I computed minimum optical phonon frequency and lattice parameter a for 6 crystals of the WC type that contain nitrogen with MACE-MPA-0, using MACE. The results are in the table.

| crystal | min. optical phonon at Γ (cm⁻¹) | a (Å) |
|---|---|---|
| CrN | 306.7 | 2.67 |
| VN | 323.5 | 2.77 |
| TaN | 420.7 | 2.97 |
| WN | 468.9 | 2.81 |
| MoN | 513.7 | 2.83 |
| NbN | 525.0 | 2.96 |

Crystals with a higher minimum optical phonon frequency mostly have a larger lattice parameter a too. MoN and TaN go against this. MoN has the higher minimum optical phonon frequency (513.7 cm⁻¹ against 420.7 cm⁻¹), yet its lattice parameter a is smaller: 2.83 Å against 2.97 Å. The lattice parameter a is largest for TaN, with 2.97 Å, and smallest for CrN, with 2.67 Å. Replacing one element by the next in its group raises the lattice parameter a each time: VN 2.77 Å, NbN 2.96 Å, TaN 2.97 Å.